### How iridium-doped crystals compare in change in volume per atom, distance to the site's neighbours, density of states near the Fermi level and maximum atomic spin moment

None of the numbers below were measured. The change in volume per atom, distance to the site's neighbours, density of states near the Fermi level and maximum atomic spin moment of these 7 iridium-doped crystals were calculated with PBE in the unnamed code.

| crystal | crystal structure | defect | change in volume (%) | mean distance to neighbours (Å) | DOS within 0.4 eV of the Fermi level (states/eV per atom) | max. spin moment of an atom (μB) |
|---|---|---|---|---|---|---|
| Al3CoNiPt | C2/m | Ir-doped, cell of 24 atoms | -0.56 | 2.7350 | 0.511 | 0.669 |
| CoNiPt | P3m1 | Ir-doped, cell of 27 atoms | -0.35 | 2.6479 | 1.202 | 1.902 |
| Fe4Ni3Pt | Cmmm | Ir-doped, cell of 32 atoms | -0.39 | 2.5718 | 0.813 | 2.737 |
| CoNiCu2 | Cm | Ir-doped, cell of 24 atoms | 1.64 | 2.5640 | 1.002 | 1.755 |
| FeNi6Pt | P4/mmm | Ir-doped, cell of 32 atoms | -0.24 | 2.5575 | 1.213 | 2.892 |
| Fe3Co5Pt2 | P4/mmm | Ir-doped, cell of 40 atoms | 1.06 | 2.5270 | 0.860 | 2.814 |
| MnFe6Co | P4/mmm | Ir-doped, cell of 32 atoms | 1.55 | 2.5236 | 0.963 | 2.409 |

Look down the table and a trend appears: crystals whose distance to the site's neighbours is larger usually have a change in volume per atom that is smaller. The trend does not hold for Ir-doped CoNiCu2 and Ir-doped Fe3Co5Pt2. With 2.5640 Å against 2.5270 Å, Ir-doped CoNiCu2 is the one whose distance to the site's neighbours is larger, but its change in volume per atom is larger (1.64 % against 1.06 %). Ir-doped CoNiCu2 has the largest change in volume per atom in the table, at 1.64 %, and Ir-doped Al3CoNiPt the smallest, at -0.56 %. Take Ir-doped CoNiCu2 and Ir-doped FeNi6Pt. Their distances to the site's neighbours are almost equal, at 2.5640 Å and 2.5575 Å, while their changes in volume per atom, at 1.64 % and -0.24 %, are clearly different.